# Maximum atomic spin moment and gap between filled and empty levels of point defects in crystals that contain silicon

Calculations with HSE06 in the unnamed code provide the maximum atomic spin moment and gap between filled and empty levels of 9 point defects in crystals that contain silicon, which are given in the table below. Before the present calculations, all structures were relaxed with r2SCAN.

```
crystal  crystal structure                                      defect  max. spin moment of an atom (μB)  gap between filled and empty levels (eV)
Ni2SiO4             spinel                  Nb-doped, cell of 28 atoms                              1.74                                     0.972
SiGe3O8               C2/m                Si vacancy, cell of 47 atoms                              0.72                                     1.586
YSiTe3                   –  Si-on-Te antisite, sheet, cell of 40 atoms                              0.56                                     1.384
MgSiO3                Cmcm                                      25% Bi                              0.43                                     1.797
SiC                 P6_3mc            C interstitial, cell of 73 atoms                              0.24                                     1.177
Mg2SiO4             spinel                  In-doped, cell of 56 atoms                              0.23                                     0.694
ZnSiN2               I-42d                  Li-doped, cell of 32 atoms                              0.17                                     0.000
CdSiAs2              I-42d                  Au-doped, cell of 40 atoms                              0.16                                     0.122
ZnSiO3                 R-3                  In-doped, cell of 40 atoms                              0.12                                     0.000
```

A tendency can be seen in the table: a larger gap between filled and empty levels mostly comes with a larger maximum atomic spin moment. MgSiO3 with 25% Bi and Nb-doped Ni2SiO4 form an exception: with gap between filled and empty levels values of 1.797 eV and 0.972 eV, the maximum atomic spin moment of MgSiO3 with 25% Bi (0.43 μB) is smaller than that of Nb-doped Ni2SiO4 (1.74 μB).